Calculated densities of states near the Fermi level of crystals of space group Pmmm

The table below lists the densities of states near the Fermi level of 11 crystals of space group Pmmm, calculated at the LDA level with SIESTA 5.4.2. All calculations were carried out on structures that had been relaxed beforehand using PBEsol. The column of mean atomic masses is derived from the formulas and is not a result of the calculations.

| crystal | mean atomic mass (u) | DOS within 0.2 eV of the Fermi level (states/eV per atom) |
|---|---|---|
| Pd2Pt2GeSn | 132.4 | 0.269 |
| Al7Cu | 31.6 | 0.392 |
| ZrHf3Si4 | 92.4 | 0.431 |
| HfTi3Si4 | 54.3 | 0.535 |
| Ti3NbSi4 | 43.6 | 0.580 |
| Fe2PdPt | 103.3 | 0.659 |
| TiAlCoIr | 81.5 | 0.725 |
| Fe2Ni5Pd | 63.9 | 0.754 |
| Fe2Co3Ni2Pt | 75.1 | 0.841 |
| FeNi2Pt | 92.1 | 1.109 |
| MnNi5PdPt | 81.2 | 1.585 |

Of all entries, MnNi5PdPt shows the highest density of states near the Fermi level, 1.585 states/eV per atom, and Pd2Pt2GeSn the lowest, 0.269 states/eV per atom. The data do not reveal a clear dependence of the density of states near the Fermi level on the mean atomic mass. The mean atomic mass of ZrHf3Si4 (92.4 u) is close to that of FeNi2Pt (92.1 u), yet the two differ markedly in density of states near the Fermi level, with 0.431 states/eV per atom against 1.109 states/eV per atom. For the 4 crystals that contain nickel, the mean density of states near the Fermi level amounts to 1.072 states/eV per atom, whereas the other crystals have a mean of 0.513 states/eV per atom.